Calculations with rigid-ion Morse in LAMMPS 22 Jul 2025 supplied the lattice parameter a, elastic constant C44 and elastic constant C33 shown here for 13 crystals of space group I4/mmm. The mean atomic mass needs no calculation beyond the formula itself.

```
crystal    a (Å)  mean atomic mass (u)  C44 (GPa)  C33 (GPa)
Ba2SnO4   4.0891                    65         30        182
Ba3Sn2O7  4.1060                    63         41        205
Ba2ZrO4   4.1670                    61         30        194
Ba3Zr2O7  4.1814                    59         39        232
Ba2TiO4   3.9829                    55         31        182
Sr2TiO4   3.8691                    41         48        199
Sr2SiO4   3.7052                    38         52        211
Sr3Al2O6  3.7575                    38         51        202
CaZn2O3   3.1748                    36         20        278
Ca4ZnO5   3.3335                    31         51        274
Mg5Zn2O7  2.9842                    26        110        303
Mg4ZnO5   2.9885                    24        108        301
Mg4MnO5   3.0288                    23         97        282
```

Sorting by elastic constant C33 shows a tendency: the higher the elastic constant C33, the lower the mean atomic mass, with some departures. Ba3Sn2O7 and Ba2TiO4 run against this tendency: Ba3Sn2O7 has the higher elastic constant C33 of the two (205 GPa against 182 GPa), yet its mean atomic mass is higher (63 u against 55 u).

Of the entries, 3 contain magnesium. Their mean elastic constant C33 is 295 GPa, against 216 GPa for the remainder. Similar elastic constant C33 need not mean similar mean atomic mass: Ba3Sn2O7 (205 GPa, 63 u) and Sr3Al2O6 (202 GPa, 38 u) show this.